## A survey of Young's modulus, lattice parameter a and longitudinal speed of sound in crystals of space group Fm-3m that contain palladium

The table summarizes EAM results from LAMMPS 22 Jul 2025 for the Young's modulus, lattice parameter a and longitudinal speed of sound of 6 crystals of space group Fm-3m that contain palladium.

| crystal | Young's modulus (GPa) | a (Å) | longitudinal speed of sound (km/s) |
|---|---|---|---|
| Ni7Pd | 198.2 | 7.16 | 5.44 |
| AlPd7 | 126.0 | 7.82 | 4.67 |
| Cu7Pd | 96.6 | 7.32 | 4.30 |
| Pd7W | 110.7 | 7.87 | 4.17 |
| Cu6AuPd | 75.4 | 7.45 | 3.68 |
| Au7Pd | 86.3 | 8.11 | 3.38 |

Looking down the table, the crystals with a higher longitudinal speed of sound mostly show a smaller lattice parameter a. Still, there are departures from the trend, such as AlPd7 and Cu7Pd. Here AlPd7 has the higher longitudinal speed of sound, at 4.67 km/s against 4.30 km/s, while its lattice parameter a is larger, at 7.82 Å against 7.32 Å. Of all entries, Au7Pd shows the largest lattice parameter a, 8.11 Å, and Ni7Pd the smallest, 7.16 Å.